Using vdW-DF2 in SIESTA, we obtained the band gaps of 12 crystals that contain indium. The table shows them. All geometries had been optimized with PBE before this work. The mean atomic mass is not a calculated result. It follows from the formula.

```
crystal	mean atomic mass (u)	band gap (eV)
ScGaIn2O6 (R3)	44.0	2.257
AlGaIn2O6 (R3)	42.2	1.994
Sc3Al3In2N8 (Cm)	34.8	1.910
YAl2InN4 (Cm)	39.2	1.878
GaInO3 (R-3)	46.5	1.368
AlIn2BN4 (Cm)	40.4	0.729
YGa2InN4 (Cm)	49.9	0.528
Ba2NbInO6 (P4/mmm)	57.8	0.308
Mn2In3Rh2Sb (Pm)	97.7	0.000
YScIn (P3m1)	82.9	0.000
Sc2In (P6_3/mmc)	68.2	0.000
Y2In (P6_3/mmc)	97.5	0.000
```

The mean band gap is 1.628 eV among the 4 crystals that contain aluminium and 0.558 eV among the remaining ones. The band gap largely runs against the mean atomic mass. Crystals with a higher mean atomic mass mostly show a smaller band gap. An exception is ScGaIn2O6. Its mean atomic mass of 44.0 u is higher than the 39.2 u of YAl2InN4. Its band gap of 2.257 eV is larger than the 1.878 eV of YAl2InN4.